Exercise: effective hole mass, effective electron mass and mean nearest-neighbour distance for a set of crystals of space group P3m1

For this exercise we take 7 crystals of space group P3m1 and tabulate their effective hole mass, effective electron mass and mean nearest-neighbour distance. Every value was calculated with PBE, using SIESTA 5.4.2.

| crystal | hole mass (mₑ) | electron mass (mₑ) | mean nearest-neighbour distance (Å) |
|---|---|---|---|
| Zn3HgTe4 | 0.195 | 0.1 | 2.69 |
| Al3Sb2As | 0.172 | 0.1 | 2.60 |
| Mg2Hg4SeS5 | 0.195 | 0.1 | 2.54 |
| Al3As2P | 0.262 | 0.3 | 2.44 |
| MgZnSnO3 | 7.944 | 0.3 | 2.08 |
| HfSiC2 | 1.288 | 0.6 | 2.01 |
| MgZnO2 | 0.857 | 0.3 | 2.00 |

Of all the crystals listed, Zn3HgTe4 has the largest mean nearest-neighbour distance (2.69 Å) and MgZnO2 the smallest (2.00 Å). The effective electron mass and the mean nearest-neighbour distance broadly move in opposite directions: the crystals with a larger effective electron mass are, for the most part, those with a smaller mean nearest-neighbour distance. Compare HfSiC2 with MgZnO2. The effective electron mass of HfSiC2 is larger (0.6 mₑ against 0.3 mₑ), while its mean nearest-neighbour distance is larger (2.01 Å against 2.00 Å).